**Band gap, surface energy and density of states near the Fermi level of films that contain yttrium, a worked exercise**

Here 17 films that contain yttrium are set out with their band gap, surface energy and density of states near the Fermi level. None of these figures is measured: each was computed with r2SCAN in VASP.

| crystal | crystal structure | film | band gap (eV) | surface energy (J/m²) | DOS within 0.2 eV of the Fermi level (states/eV per atom) |
|---|---|---|---|---|---|
| YZrN2(10-10) | R-3m | 9.5 Å | 0.00 | 2.6 | 0.348 |
| YNiC2(010) | Amm2 | 6.7 Å | 0.00 | 2.3 | 0.503 |
| YB2(11-20) | P6/mmm | 6.5 Å | 0.00 | 2.0 | 0.439 |
| YRh2Ge2(100) | I4/mmm | 8.2 Å | 0.00 | 1.7 | 0.538 |
| YAl3Ni(010) | Pnma | 4.0 Å | 0.00 | 1.6 | 0.887 |
| Y2C(11-20) | R-3m | 5.3 Å | 0.00 | 1.5 | 0.930 |
| YC2(100) | I4/mmm | 7.2 Å | 0.00 | 1.4 | 0.302 |
| YScSb(100) | P4/nmm | 8.6 Å | 0.00 | 1.2 | 1.135 |
| Y2Pd2Pb(100) | P4/mbm | 11.6 Å | 0.00 | 1.2 | 0.469 |
| YAg(110) | CsCl type | 12.7 Å | 0.00 | 1.1 | 0.722 |
| YCuAs2(100) | P4/nmm | 3.9 Å | 0.00 | 1.0 | 0.242 |
| YHg(110) | CsCl type | 7.8 Å | 0.00 | 1.0 | 0.905 |
| YIn3(111) | Cu3Au type | 5.3 Å | 0.00 | 0.8 | 0.698 |
| YS(001) | rock salt | 8.2 Å | 0.00 | 0.7 | 0.319 |
| Y5AuTe4(001) | I4/m | 9.1 Å | 0.00 | 0.6 | 0.595 |
| YSe(001) | rock salt | 8.5 Å | 0.00 | 0.5 | 0.379 |
| YTi2S4I(101) | P4/mmm | 12.4 Å | 0.00 | 0.3 | 0.542 |

Looking down the surface energy column, the values run from 0.3 J/m² for YTi2S4I(101) up to 2.6 J/m² for YZrN2(10-10). Knowing the density of states near the Fermi level of a crystal in this table tells us little about its surface energy. Although YRh2Ge2(100) and YTi2S4I(101) share practically the same density of states near the Fermi level (0.538 states/eV per atom, 0.542 states/eV per atom), their surface energies of 1.7 J/m² and 0.3 J/m² are clearly apart.